# Fermi velocity, minimum optical phonon frequency, formation energy and maximum zone-centre phonon frequency without LO shift computed for a set of crystals that contain platinum

Below are the Fermi velocity, minimum optical phonon frequency, formation energy and maximum zone-centre phonon frequency without LO shift of 6 crystals that contain platinum. They were calculated with VASP, using GAM.

```
crystal           mean Fermi velocity (×10⁵ m/s)  min. optical phonon at Γ (cm⁻¹)  formation energy (eV/atom)  max. phonon at Γ, no LO shift (cm⁻¹)
TaPt2 (I4/mmm)                              4.58                            135.0                     −0.5729                                   175
Pt2Mo (I4/mmm)                              1.96                            140.6                     −0.0828                                   183
NbPt2 (I4/mmm)                              3.87                            130.1                     −0.5167                                   189
NiPt2Sn (P4/mmm)                            2.03                            106.0                     −0.4811                                   209
AlCuPt2 (I4/mmm)                           10.24                            109.4                     −0.6455                                   309
PtSi2 (fluorite)                            6.78                            284.1                     −0.3750                                   316
```

As a tendency, the formation energy was lower for crystals with a higher Fermi velocity. PtSi2 and NbPt2 did not follow this tendency. PtSi2 had the higher Fermi velocity of the two (6.78 ×10⁵ m/s against 3.87 ×10⁵ m/s), but its formation energy of −0.3750 eV/atom was higher than the −0.5167 eV/atom of NbPt2. The calculated Fermi velocity was highest for AlCuPt2 (10.24 ×10⁵ m/s) and lowest for Pt2Mo (1.96 ×10⁵ m/s).